Crystals of space group I-4m2 that contain phosphorus and their calculated density, Poisson's ratio and elastic constant C33

The following table summarizes the density, Poisson's ratio and elastic constant C33 calculated for 12 crystals of space group I-4m2 that contain phosphorus, where every calculation used PET-OMAD-S in UPET 0.3.1.

\begin{tabular}{lrrr}
\hline
crystal & density (g/cm³) & Poisson's ratio & C33 (GPa) \\
\hline
Ga3BiP2 & 5.672 & 0.2902 & 91.4 \\
In3P2N & 5.364 & 0.3138 & 105.3 \\
In3AsP2 & 5.061 & 0.2953 & 85.2 \\
AlIn2Sb2P & 4.989 & 0.2903 & 72.3 \\
AlIn2As2P & 4.764 & 0.2953 & 86.6 \\
GaIn4P5 & 4.674 & 0.2923 & 95.4 \\
Ga5AsP4 & 4.413 & 0.2567 & 114.4 \\
Al2In3P5 & 3.944 & 0.2943 & 101.2 \\
AlB2SbP2 & 3.942 & 0.2455 & 200.4 \\
GaB2P3 & 3.633 & 0.2439 & 235.5 \\
AlGa2P3 & 3.548 & 0.2677 & 119.5 \\
Al2GaAsP2 & 3.413 & 0.2739 & 112.4 \\
\hline
\end{tabular}

In general, a higher elastic constant C33 goes along with a lower Poisson's ratio in this set. This trend does not hold for every pair, however. Of In3P2N and AlIn2Sb2P, In3P2N has the higher elastic constant C33 (105.3 GPa against 72.3 GPa), yet its Poisson's ratio (0.3138) is higher than that of AlIn2Sb2P (0.2903). For the 6 crystals that contain indium, the mean Poisson's ratio amounts to 0.2969, whereas the other crystals have a mean of 0.2630.